# Selected crystals that contain gold and their calculated volume per atom, density and formation energy

The following table presents the volume per atom, density and formation energy of 16 crystals that contain gold, as calculated with PET-OMAD-S using UPET.

| crystal | volume per atom (Å³) | density (g/cm³) | formation energy (eV/atom) |
|---|---|---|---|
| K5AuAs2 (P6_3/mmc) | 33.6 | 3.3 | −0.421 |
| Na2AuAs (Cmcm) | 22.2 | 5.9 | −0.450 |
| AgAuSn8 (C222) | 24.8 | 8.4 | −0.058 |
| AuSn2Sb2 (Pban) | 25.3 | 8.9 | −0.006 |
| Cu3AuSn4 (P2/m) | 19.3 | 9.3 | −0.098 |
| Cu2AuSn3 (C2/m) | 19.6 | 9.6 | −0.114 |
| CuAgAu4Sn6 (R3) | 21.8 | 10.6 | −0.143 |
| HfAuSiP (P4/nmm) | 16.4 | 11.0 | −0.519 |
| In2Au3SnBi3 (P3m1) | 26.2 | 11.0 | −0.109 |
| Ag7Au2Sn3 (Amm2) | 18.8 | 11.1 | 0.063 |
| InAu (Cm) | 20.5 | 12.6 | −0.097 |
| Hf4CuAu (C2/m) | 19.1 | 14.1 | −0.302 |
| Au8S (Immm) | 18.2 | 16.3 | 0.249 |
| InAu3 (I4/mmm) | 17.9 | 16.4 | −0.119 |
| InAu3 (Pmmn) | 17.8 | 16.4 | −0.132 |
| AuPt (R-3m) | 15.9 | 20.5 | 0.035 |

Among the crystals in the table, K5AuAs2 has the largest volume per atom, at 33.6 Å³, and AuPt has the smallest volume per atom, at 15.9 Å³. As a rule, though with some deviations, the crystals whose volume per atom is larger are those whose density is lower. In2Au3SnBi3 and Cu3AuSn4 do not follow the tendency. The volume per atom is 26.2 Å³ for In2Au3SnBi3 and 19.3 Å³ for Cu3AuSn4, so larger for In2Au3SnBi3, while the density of In2Au3SnBi3 (11.0 g/cm³) is higher than that of Cu3AuSn4 (9.3 g/cm³). That In2Au3SnBi3 is denser than Cu3AuSn4 while having the larger volume per atom is explained by the masses of the atoms: on average 174.02 u in In2Au3SnBi3 and 107.81 u in Cu3AuSn4. Density depends only on mean atomic mass and volume per atom, and here the mass prevails.